The following table gathers 9 crystals that contain vanadium. For each of them, the mean nearest-neighbour distance, formation energy, net spin moment per atom and density were obtained by calculation with vdW-DF-C09 in SIESTA 5.4.2.

| crystal | mean nearest-neighbour distance (Å) | formation energy (eV/atom) | net moment per atom (μB) | density (g/cm³) |
|---|---|---|---|---|
| NbV2RuO8 (C2/m) | 1.918 | −2.496 | 0.05 | 5.71 |
| NbV2IrO8 (C2/m) | 1.931 | −2.412 | 0.14 | 6.86 |
| VWO4 (P-6m2) | 1.993 | −2.286 | 0.08 | 7.68 |
| VFeO4 (Cmmm) | 1.872 | −2.132 | 0.00 | 5.15 |
| VBrClO (Imm2) | 2.123 | −1.856 | 0.25 | 4.02 |
| VWTe2S2 (P3m1) | 2.505 | −0.594 | 0.12 | 7.42 |
| VWTe2SeS (P3m1) | 2.552 | −0.479 | 0.14 | 7.72 |
| VWTe2Se2 (P-6m2) | 2.623 | −0.388 | 0.15 | 8.06 |
| VAu3 (Cu3Au type) | 2.881 | 0.118 | 0.85 | 15.75 |

The largest net spin moment per atom in the table belongs to VAu3 (0.85 μB), the smallest to VFeO4 (0.00 μB). A larger net spin moment per atom mostly goes together with a larger mean nearest-neighbour distance in this table, although some crystals depart from this. One departure from the rule is found in VBrClO, whose net spin moment per atom of 0.25 μB is larger than the 0.14 μB of VWTe2SeS, while its mean nearest-neighbour distance of 2.123 Å is smaller than the 2.552 Å of VWTe2SeS.